Tabulated degree of spin polarisation near the Fermi level, maximum atomic spin moment and density of states near the Fermi level of crystals of two elements

Calculations with WC, carried out in GPAW, provide the degree of spin polarisation near the Fermi level, maximum atomic spin moment and density of states near the Fermi level of the 10 crystals of two elements listed below. All crystal structures had been relaxed with PBEsol before the present calculations were made. The mean atomic mass is included for reference. It is determined by the formula, not by the calculations.

| crystal | structure | degree of spin polarisation (%) | max. spin moment of an atom (μB) | mean atomic mass (u) | DOS within 0.2 eV of the Fermi level (states/eV per atom) |
|---|---|---|---|---|---|
| Fe3Se4 | C2/m | 18.79 | 1.115 | 69.1 | 0.860 |
| CoNi | R-3m | 70.38 | 1.631 | 58.8 | 1.068 |
| Co8Pt | I4/mmm | 62.62 | 1.660 | 74.1 | 1.085 |
| CoNi | P4/mmm | 71.71 | 1.672 | 58.8 | 1.169 |
| Co3Ni | P2/m | 62.00 | 1.681 | 58.9 | 0.829 |
| CoAg3 | Pmm2 | 71.23 | 1.693 | 95.6 | 0.975 |
| CoPt3 | Cu3Au type | 39.68 | 1.873 | 161.0 | 1.377 |
| Fe2P | P-62m | 39.41 | 2.027 | 47.6 | 1.110 |
| Fe2As | P4/nmm | 70.87 | 2.113 | 62.2 | 0.977 |
| Fe4N | Pm-3m | 27.15 | 2.877 | 47.5 | 1.091 |

The values of mean atomic mass do not follow those of degree of spin polarisation near the Fermi level in any recognizable pattern here.